The calculations used HSE06@PBE in GPAW 26.7.0 and cover 19 films that contain barium. For each, the table gives the minimum direct gap and electron affinity. Before these calculations, the structures were relaxed with PBE, which is a different method.

```json
[
  {"crystal": "BaAg2SnS4(001)", "crystal structure": "I222", "film": "4.2 Å", "minimum direct gap (eV)": 3.05, "electron affinity (eV)": 3.502},
  {"crystal": "Ba3ZnP2S(110)", "crystal structure": "P4/mmm", "film": "13.2 Å", "minimum direct gap (eV)": 1.09, "electron affinity (eV)": 2.715},
  {"crystal": "BaZnPF(100)", "crystal structure": "P4/nmm", "film": "4.2 Å", "minimum direct gap (eV)": 1.94, "electron affinity (eV)": 2.628},
  {"crystal": "Ba2PbO4(001)", "crystal structure": "I4/mmm", "film": "13.4 Å", "minimum direct gap (eV)": 2.76, "electron affinity (eV)": 2.598},
  {"crystal": "Ba2AgSb(110)", "crystal structure": "Heusler", "film": "14.8 Å", "minimum direct gap (eV)": 0.77, "electron affinity (eV)": 2.487},
  {"crystal": "BaSeS(010)", "crystal structure": "Cc", "film": "7.4 Å", "minimum direct gap (eV)": 2.05, "electron affinity (eV)": 2.393},
  {"crystal": "Ba2LaTaO6(010)", "crystal structure": "C2/m", "film": "6.1 Å", "minimum direct gap (eV)": 3.71, "electron affinity (eV)": 2.049},
  {"crystal": "BaWO4(001)", "crystal structure": "I4_1/a", "film": "9.7 Å", "minimum direct gap (eV)": 6.26, "electron affinity (eV)": 1.899},
  {"crystal": "Ba6SiGeI4(010)", "crystal structure": "Fdd2", "film": "3.6 Å", "minimum direct gap (eV)": 0.97, "electron affinity (eV)": 1.840},
  {"crystal": "BaS(001)", "crystal structure": "rock salt", "film": "12.9 Å", "minimum direct gap (eV)": 3.06, "electron affinity (eV)": 1.838},
  {"crystal": "BaCa2F6(010)", "crystal structure": "Immm", "film": "11.7 Å", "minimum direct gap (eV)": 7.33, "electron affinity (eV)": 1.601},
  {"crystal": "Ba2SnO4(001)", "crystal structure": "I4/mmm", "film": "6.7 Å", "minimum direct gap (eV)": 3.70, "electron affinity (eV)": 1.235},
  {"crystal": "BaSiN2(001)", "crystal structure": "Cmce", "film": "7.7 Å", "minimum direct gap (eV)": 2.81, "electron affinity (eV)": 1.112},
  {"crystal": "BaSrO2(11-20)", "crystal structure": "–", "film": "8 Å, Ba at the surface", "minimum direct gap (eV)": 3.08, "electron affinity (eV)": 1.072},
  {"crystal": "BaO(110)", "crystal structure": "rock salt", "film": "11.9 Å", "minimum direct gap (eV)": 3.03, "electron affinity (eV)": 0.992},
  {"crystal": "BaCO3(11-20)", "crystal structure": "R3m", "film": "10.8 Å", "minimum direct gap (eV)": 5.64, "electron affinity (eV)": 0.984},
  {"crystal": "Ba2HfO4(001)", "crystal structure": "I4/mmm", "film": "6.8 Å", "minimum direct gap (eV)": 3.99, "electron affinity (eV)": 0.940},
  {"crystal": "BaF2(111)", "crystal structure": "fluorite", "film": "18.0 Å", "minimum direct gap (eV)": 8.10, "electron affinity (eV)": 0.921},
  {"crystal": "BaSrF4(11-20)", "crystal structure": "R-3m", "film": "8.6 Å", "minimum direct gap (eV)": 7.47, "electron affinity (eV)": 0.791}
]
```

Of all crystals listed, BaAg2SnS4(001) has the largest electron affinity (3.502 eV), while BaSrF4(11-20) has the smallest electron affinity (0.791 eV). On the whole, the electron affinity and the minimum direct gap move in opposite directions, with a larger electron affinity mostly matching a smaller minimum direct gap.

BaAg2SnS4(001) and Ba6SiGeI4(010) run against this tendency. BaAg2SnS4(001) has the larger electron affinity of the two (3.502 eV against 1.840 eV), yet its minimum direct gap is larger (3.05 eV against 0.97 eV). Separating the 4 crystals that contain sulfur from the rest gives mean electron affinity values of 2.612 eV and 1.543 eV, respectively.